Formation energy, band gap and mean nearest-neighbour distance for a set of crystals of space group P6_3mc

For 9 crystals of space group P6_3mc we computed the formation energy, band gap and mean nearest-neighbour distance at the r2SCAN level in VASP 6.6.1. The results are given in the following table.

| crystal | formation energy (eV/atom) | band gap (eV) | mean nearest-neighbour distance (Å) |
|---|---|---|---|
| K6ZnTe4 | -1.153 | 1.99 | 3.1501 |
| K6ZnSe4 | -1.281 | 2.11 | 2.9418 |
| YAuSn | -0.931 | 0.00 | 2.8654 |
| K6ZnS4 | -1.283 | 2.40 | 2.8189 |
| LiYGe | -0.823 | 0.00 | 2.7163 |
| Li2SeS | -1.054 | 0.84 | 2.4625 |
| NbSbC2 | 0.584 | 0.00 | 2.1030 |
| RuMoCN | 0.161 | 0.00 | 2.0530 |
| TaGaC2 | 0.142 | 0.70 | 2.0219 |

The band gap and the formation energy mostly move in opposite directions here. A crystal with a larger band gap usually has a lower formation energy. For TaGaC2 against YAuSn it works the other way: the larger band gap belongs to TaGaC2 (0.70 eV against 0.00 eV), but the formation energy of TaGaC2 is higher (0.142 eV/atom against -0.931 eV/atom). For the series K6ZnS4 -1.283 eV/atom, K6ZnSe4 -1.281 eV/atom, K6ZnTe4 -1.153 eV/atom, replacing the element with the next one down the group raises the formation energy every time. On average, the formation energy is 0.296 eV/atom for the 3 crystals that contain carbon and -1.087 eV/atom for all others. The highest formation energy in the table belongs to NbSbC2 (0.584 eV/atom), and the lowest to K6ZnS4 (-1.283 eV/atom).